# A table of density of states near the Fermi level and work function for films with (10-10) faces

For 7 films with (10-10) faces, the table gives the density of states near the Fermi level and work function. These are calculated values, obtained with revPBE in SIESTA. All calculations start from structures relaxed with PBEsol.

```
crystal        crystal structure    film  DOS within 0.2 eV of the Fermi level (states/eV per atom)  work function (eV)
AuPd(10-10)                 R-3m   4.1 Å                                                        0.9               5.157
AlCu(10-10)                 R-3m   4.8 Å                                                        0.5               4.136
IrMo(10-10)                 R-3m   6.3 Å                                                        1.1               4.034
AlCo(10-10)                 R-3m   4.6 Å                                                        0.7               3.982
TiMoN2(10-10)              P-3m1   9.8 Å                                                        0.5               3.778
Ti3CN2(10-10)              P-3m1  10.4 Å                                                        0.4               3.394
ZrN(10-10)             NiAs type  11.0 Å                                                        0.4               3.330
```

If we split the table, the 3 crystals that contain nitrogen come to a mean density of states near the Fermi level of 0.4 states/eV per atom, compared with 0.8 states/eV per atom for the remaining ones. On the whole, a higher density of states near the Fermi level goes with a larger work function, but not in every case. One exception is AlCo(10-10), with a density of states near the Fermi level of 0.7 states/eV per atom and a work function of 3.982 eV, compared with AlCu(10-10), with a density of states near the Fermi level of 0.5 states/eV per atom and a work function of 4.136 eV. Its density of states near the Fermi level is higher, but its work function is smaller.